The table below lists the density of states near the Fermi level, maximum atomic spin moment and degree of spin polarisation near the Fermi level of 10 crystals of two elements, which I calculated with SCAN in VASP 6.6.1. All calculations used structures that had previously been relaxed with PBEsol. The mean atomic mass follows from the formula alone and is not a result of the calculations.

\begin{tabular}{lrrrrr}
\hline
crystal & structure & DOS within 0.2 eV of the Fermi level (states/eV per atom) & max. spin moment of an atom (μB) & mean atomic mass (u) & degree of spin polarisation (\%) \\
\hline
GdCo5 & P6/mmm & 1.16 & 6.72 & 75.3 & 77 \\
YCo5 & P6/mmm & 1.13 & 1.74 & 63.9 & 77 \\
V3Al & Pm-3n & 1.07 & 0.54 & 45.0 & 32 \\
SmS & rock salt & 0.98 & 5.48 & 91.2 & 83 \\
Ni3Pd & Fm-3m & 0.93 & 0.79 & 70.6 & 70 \\
FePd & R-3m & 0.80 & 3.09 & 81.1 & 68 \\
Co4Ni3 & I4/mmm & 0.78 & 1.90 & 58.8 & 62 \\
Fe7Pt & Cmmm & 0.71 & 2.85 & 73.2 & 49 \\
CdCo & WC type & 0.69 & 1.95 & 85.7 & 58 \\
Fe3Sn2 & R-3m & 0.46 & 2.41 & 81.0 & 15 \\
\hline
\end{tabular}

Looking at the densities of states near the Fermi level and degrees of spin polarisation near the Fermi level together, a higher density of states near the Fermi level is mostly accompanied by a higher degree of spin polarisation near the Fermi level. The tendency does not hold for V3Al and FePd. The density of states near the Fermi level of V3Al is higher (1.07 states/eV per atom, against 0.80 states/eV per atom for FePd). Its degree of spin polarisation near the Fermi level is lower (32 %, against 68 %).